# Volume per atom and Fermi velocity of crystals of three elements, calculated values

The following table gives the volume per atom and Fermi velocity for 15 crystals of three elements. These values come from PBE calculations carried out in CP2K 2026.2.

| crystal | structure | volume per atom (Å³) | mean Fermi velocity (×10⁵ m/s) |
|---|---|---|---|
| TaWC2 | R-3m | 10.723 | 7.6 |
| Hf2CN | R-3m | 12.045 | 9.1 |
| YTaC2 | R-3m | 13.146 | 5.7 |
| Co2PtGe | Heusler | 13.153 | 2.7 |
| Al2CuRh | Heusler | 13.588 | 8.4 |
| HfWC | P3m1 | 14.017 | 2.2 |
| Ti2SnO | Cmmm | 16.212 | 3.7 |
| TaNbRe2 | P2/m | 16.233 | 6.4 |
| NbOF2 | P4/mmm | 16.517 | 4.1 |
| TiTaNb2 | Pmmm | 17.918 | 4.0 |
| LiInS | P4/mmm | 22.653 | 6.3 |
| Hf2GeSn | R3m | 22.988 | 4.4 |
| MnCrTe2 | P4/mmm | 24.488 | 5.7 |
| ScAlBi2 | R-3m | 27.553 | 5.3 |
| SrPtSb | P-6m2 | 27.693 | 6.0 |

Of the crystals in the table, Hf2CN has the highest Fermi velocity (9.1 ×10⁵ m/s) and HfWC the lowest Fermi velocity (2.2 ×10⁵ m/s). In this table, the Fermi velocity and the volume per atom vary largely independently of each other.